Each of the 12 crystals that contain sodium below was calculated with PBEsol in SIESTA, and the table gives the resulting minimum direct gap, Young's modulus and elastic constant C11.

| crystal | structure | minimum direct gap (eV) | Young's modulus (GPa) | C11 (GPa) |
|---|---|---|---|---|
| NaN3 | R-3m | 4.230 | 16.5 | 35 |
| KNaI2 | R-3m | 3.764 | 19.6 | 24 |
| KNaTe | P4/nmm | 1.990 | 25.4 | 34 |
| Na3PSe4 | I-43m | 0.971 | 29.7 | 42 |
| Cs2NaYCl6 | Fm-3m | 4.957 | 31.8 | 48 |
| Na3As | P6_3/mmc | 0.158 | 37.8 | 50 |
| Na4LiH5 | I4/mmm | 3.737 | 53.2 | 58 |
| Na6Se2ClO8F | Fm-3m | 3.370 | 58.8 | 67 |
| NaScTeS | R3m | 1.146 | 70.8 | 97 |
| NaLi2As | Heusler | 1.549 | 71.5 | 65 |
| NaLi2P | Heusler | 2.246 | 75.8 | 73 |
| NaAlO2 | R-3m | 4.879 | 239.5 | 329 |

No crystal here has a minimum direct gap above that of Cs2NaYCl6, which is 4.957 eV, and none has one below that of Na3As, which is 0.158 eV. Sorted by Young's modulus, the crystals show no clear pattern in their minimum direct gaps.